Table 1 lists the elastic constant C13, shear modulus and elastic constant C33 of 19 crystals of space group R-3m, calculated at the MACE-MPA-0 level with MACE 0.3.16. From the formula alone, the mean atomic mass is fixed, so it is not a computed result.

| crystal | C13 (GPa) | shear modulus (GPa) | mean atomic mass (u) | C33 (GPa) |
|---|---|---|---|---|
| LiRhO2 | 69 | 41.4 | 35.46 | 167.8 |
| Mg5TeS4 | 37 | 38.5 | 37.74 | 126.9 |
| Ga3InCd2O8 | 91 | 48.3 | 48.34 | 262.3 |
| MgAg | 33 | 22.0 | 66.09 | 108.7 |
| NaSbS2 | 26 | 23.5 | 52.22 | 57.0 |
| Ge7Se5S2 | 51 | 32.8 | 69.10 | 88.1 |
| Zr2HfNbO8 | 223 | 87.7 | 48.49 | 311.1 |
| MnCdSe2 | 48 | 25.7 | 81.32 | 97.0 |
| TaNbGa2Fe4 | 129 | 100.2 | 79.59 | 392.9 |
| Co3PtGeS2 | 96 | 36.6 | 72.66 | 164.4 |
| Ge3Sn3P8 | 50 | 16.9 | 58.70 | 105.3 |
| ErNbO2 | 212 | 108.2 | 73.04 | 378.3 |
| KLuTe2 | 17 | 16.4 | 117.32 | 45.9 |
| HfNbO4 | 239 | 94.5 | 55.90 | 324.0 |
| SiSn | 47 | 17.9 | 73.40 | 125.8 |
| InFe2Co4Sb | 106 | 57.6 | 73.00 | 326.9 |
| NaBiO2 | 28 | 31.0 | 65.99 | 82.3 |
| Al4InN5 | 83 | 152.0 | 29.28 | 531.6 |
| Hf4WC5 | 193 | 203.1 | 95.79 | 569.0 |

At 569.0 GPa, the elastic constant C33 of Hf4WC5 is the highest in the table. That of KLuTe2, 45.9 GPa, is the lowest. There is a clear tendency for the shear modulus to be higher in crystals whose elastic constant C33 is higher. For SiSn and Ge7Se5S2, the trend does not hold: the elastic constant C33 is 125.8 GPa for SiSn and 88.1 GPa for Ge7Se5S2, whereas the shear modulus is 17.9 GPa and 32.8 GPa, respectively, so the shear modulus of SiSn is lower. For the 3 entries that contain hafnium, the mean elastic constant C33 is 401.4 GPa, against 191.3 GPa for the others.